**Films with (001) faces: calculated electron affinity and minimum direct gap**

For 10 films with (001) faces, the electron affinity and minimum direct gap given below were obtained from PBE calculations performed in VASP.

```json
[
  {"crystal": "LiH(001)", "crystal structure": "rock salt", "film": "4.0 Å", "electron affinity (eV)": 1.8, "minimum direct gap (eV)": 3.7},
  {"crystal": "Na2SO4(001)", "crystal structure": "Fddd", "film": "15.6 Å", "electron affinity (eV)": 2.3, "minimum direct gap (eV)": 4.7},
  {"crystal": "CsAgCl2(001)", "crystal structure": "Cmcm", "film": "11.6 Å", "electron affinity (eV)": 2.8, "minimum direct gap (eV)": 2.7},
  {"crystal": "ScAlO3(001)", "crystal structure": "C2/m", "film": "5.8 Å", "electron affinity (eV)": 3.1, "minimum direct gap (eV)": 3.4},
  {"crystal": "GaBiO3(001)", "crystal structure": "C2/m", "film": "6.9 Å", "electron affinity (eV)": 3.1, "minimum direct gap (eV)": 2.4},
  {"crystal": "SrMoO4(001)", "crystal structure": "I4_1/a", "film": "6.1 Å", "electron affinity (eV)": 3.3, "minimum direct gap (eV)": 3.8},
  {"crystal": "Mg2TeSe(001)", "crystal structure": "–", "film": "12 Å, Se at the surface", "electron affinity (eV)": 3.8, "minimum direct gap (eV)": 1.1},
  {"crystal": "Sn(001)", "crystal structure": "diamond", "film": "5.0 Å, H-capped", "electron affinity (eV)": 3.9, "minimum direct gap (eV)": 1.6},
  {"crystal": "Al4GeO8(001)", "crystal structure": "C2/m", "film": "22.8 Å", "electron affinity (eV)": 4.6, "minimum direct gap (eV)": 2.0},
  {"crystal": "AlGaS3(001)", "crystal structure": "C2/m", "film": "13.8 Å", "electron affinity (eV)": 5.1, "minimum direct gap (eV)": 1.5}
]
```

In most cases, the electron affinity is smaller where the minimum direct gap is larger. Comparing SrMoO4(001) with CsAgCl2(001) gives a counterexample. The minimum direct gap of SrMoO4(001) (3.8 eV) exceeds that of CsAgCl2(001) (2.7 eV), while the electron affinity of SrMoO4(001) (3.3 eV) is larger than that of CsAgCl2(001) (2.8 eV). With 5.1 eV, AlGaS3(001) shows the largest electron affinity of the crystals listed, whereas LiH(001) shows the smallest electron affinity, 1.8 eV. Separating the 3 crystals that contain aluminium from the others gives mean electron affinity values of 4.3 eV and 3.0 eV, respectively.